This table presents the band gaps of 17 crystals of space group Fm-3m. The values were computed with revPBE using FLEUR. All calculations start from geometries that had been relaxed with PBEsol. Unlike the other columns, the mean atomic mass is determined by the formula alone and was not calculated.

```json
[
  {"crystal": "KB3H3", "band gap (eV)": 5.078, "mean atomic mass (u)": 10.7},
  {"crystal": "La2ScGaO6", "band gap (eV)": 3.189, "mean atomic mass (u)": 48.8},
  {"crystal": "Cs2TeCl6", "band gap (eV)": 2.688, "mean atomic mass (u)": 67.3},
  {"crystal": "Ba2HfTiO6", "band gap (eV)": 2.539, "mean atomic mass (u)": 59.7},
  {"crystal": "K2TaNbO6", "band gap (eV)": 1.896, "mean atomic mass (u)": 44.8},
  {"crystal": "ZrHfSn2O6", "band gap (eV)": 1.800, "mean atomic mass (u)": 60.3},
  {"crystal": "Mg2ZrHfO6", "band gap (eV)": 0.944, "mean atomic mass (u)": 41.4},
  {"crystal": "Na3P", "band gap (eV)": 0.798, "mean atomic mass (u)": 25.0},
  {"crystal": "Li3Sb", "band gap (eV)": 0.738, "mean atomic mass (u)": 35.6},
  {"crystal": "Li3Bi", "band gap (eV)": 0.392, "mean atomic mass (u)": 57.4},
  {"crystal": "HfB12", "band gap (eV)": 0.000, "mean atomic mass (u)": 23.7},
  {"crystal": "YB12", "band gap (eV)": 0.000, "mean atomic mass (u)": 16.8},
  {"crystal": "FeCo6Pt", "band gap (eV)": 0.000, "mean atomic mass (u)": 75.6},
  {"crystal": "Na3Bi", "band gap (eV)": 0.000, "mean atomic mass (u)": 69.5},
  {"crystal": "Ni7Au", "band gap (eV)": 0.000, "mean atomic mass (u)": 76.0},
  {"crystal": "La2ScRuO6", "band gap (eV)": 0.000, "mean atomic mass (u)": 52.0},
  {"crystal": "BaSrRu2O6", "band gap (eV)": 0.000, "mean atomic mass (u)": 52.3}
]
```

No clear relation between the band gap and the mean atomic mass appears in this table.